Computed values of volume per atom and Poisson's ratio for crystals of space group Pm

Calculated values of the volume per atom and Poisson's ratio are given below for 7 crystals of space group Pm. They were obtained with PET-OMat-S, using UPET 0.3.1.

| crystal | volume per atom (Å³) | Poisson's ratio |
|---|---|---|
| AlGa2As3 | 23.7 | 0.24 |
| NiCuAg4Sn2 | 17.5 | 0.38 |
| AlIn7AsN7 | 16.7 | 0.31 |
| CoCuAu2Pd2 | 15.1 | 0.37 |
| Ti4Ni4Si3Ge | 13.4 | 0.28 |
| Co4CuIrWMo | 12.4 | 0.30 |
| Si5PbN8 | 11.6 | 0.25 |

The values of the volume per atom are scattered without apparent order when they are set against the Poisson's ratio. The volume per atom ranges from 11.6 Å³ for Si5PbN8 to 23.7 Å³ for AlGa2As3.